## Density of states near the Fermi level, change in volume per atom and distance to the site's neighbours of point defects in crystals that contain nitrogen

The table lists the density of states near the Fermi level, change in volume per atom and distance to the site's neighbours of 13 point defects in crystals that contain nitrogen, all calculated with PBEsol in VASP.

\begin{tabular}{lrrrrr}
\hline
crystal & crystal structure & defect & DOS within 0.4 eV of the Fermi level (states/eV per atom) & change in volume (\%) & mean distance to neighbours (Å) \\
\hline
ScTaN2 & P6\_3/mmc & C-doped, cell of 32 atoms & 0.15 & 0.567 & 2.1959 \\
TaWMoN3 & R3 & Mn-doped, cell of 24 atoms & 0.39 & -0.681 & 2.2216 \\
ZrTi4N5 & I4/m & O-doped, cell of 30 atoms & 0.43 & 0.293 & 2.2361 \\
HfTi3N4 & Cmmm & 6.25\% O & 0.40 & 0.241 & 2.2363 \\
TaWN2 & Pmm2 & 12.5\% O & 0.40 & 1.208 & 2.2666 \\
TiN & rock salt & S-doped, cell of 32 atoms & 0.40 & 3.747 & 2.3131 \\
Zr2Hf3N5 & C2/m & 20\% O & 0.33 & 0.125 & 2.3161 \\
Hf4CN3 & Cmmm & O-doped, cell of 32 atoms & 0.26 & 0.119 & 2.3278 \\
Hf2CN & R-3m & O-doped, cell of 28 atoms & 0.22 & -0.490 & 2.3362 \\
Zr4CN3 & Pm-3m & 25\% Pb & 0.32 & 7.603 & 2.3487 \\
Hf2Nb2CN3 & Pm & Pb-doped, cell of 32 atoms & 0.26 & 3.355 & 2.4001 \\
In2AsN & P-4m2 & 12.5\% Si & 0.19 & 3.353 & 2.6242 \\
Sr2N & R-3m & 25\% B & 0.67 & 6.176 & 2.7515 \\
\hline
\end{tabular}

The highest density of states near the Fermi level belongs to Sr2N with 25% B, at 0.67 states/eV per atom, and the lowest density of states near the Fermi level to C-doped ScTaN2, at 0.15 states/eV per atom. Plot change in volume per atom against density of states near the Fermi level for this set and you get a scatter without an obvious trend.